## Crystals that contain hafnium compared by formation energy, mean nearest-neighbour distance and minimum direct gap

Calculations with LDA, run in VASP 6.6.1, supplied the formation energy, mean nearest-neighbour distance and minimum direct gap of the 7 crystals that contain hafnium collected in the table below. One column stands apart: the mean atomic mass is read off the formula, not obtained from the calculations. It is worth keeping in mind that such calculations do not reveal whether every one of these crystals can be synthesised. Some are known only as theoretical structures.

| crystal | formation energy (eV/atom) | mean nearest-neighbour distance (Å) | mean atomic mass (u) | minimum direct gap (eV) |
|---|---|---|---|---|
| Sc2HfGeO7 (Cm) | −3.3602 | 1.8646 | 41 | 4.63 |
| ZrHf3O8 (P-4m2) | −3.9564 | 2.0571 | 63 | 4.32 |
| ZrHfO4 (I-4m2) | −3.8788 | 2.0440 | 56 | 4.25 |
| KLaHf2O6 (Pmm2) | −3.7033 | 2.1613 | 63 | 3.61 |
| HfTiGe2O8 (I-4m2) | −2.7460 | 1.8050 | 42 | 3.16 |
| HfGe2SnO8 (I-4m2) | −2.4425 | 1.8169 | 48 | 2.49 |
| ZrHfGe2O6 (P4/mmm) | −2.4325 | 2.1837 | 51 | 1.49 |

ZrHf3O8 has the lowest formation energy in the table (−3.9564 eV/atom), and ZrHfGe2O6 the highest (−2.4325 eV/atom). The minimum direct gap and the formation energy tend to pull in opposite directions: where the minimum direct gap is larger, the formation energy is usually lower. Sc2HfGeO7 and ZrHfO4 go against the tendency: Sc2HfGeO7 has the larger minimum direct gap of the two (4.63 eV against 4.25 eV), while its formation energy is higher (−3.3602 eV/atom against −3.8788 eV/atom). The 4 crystals in the table that contain germanium have a mean formation energy of −2.7453 eV/atom, compared with −3.8462 eV/atom for the rest.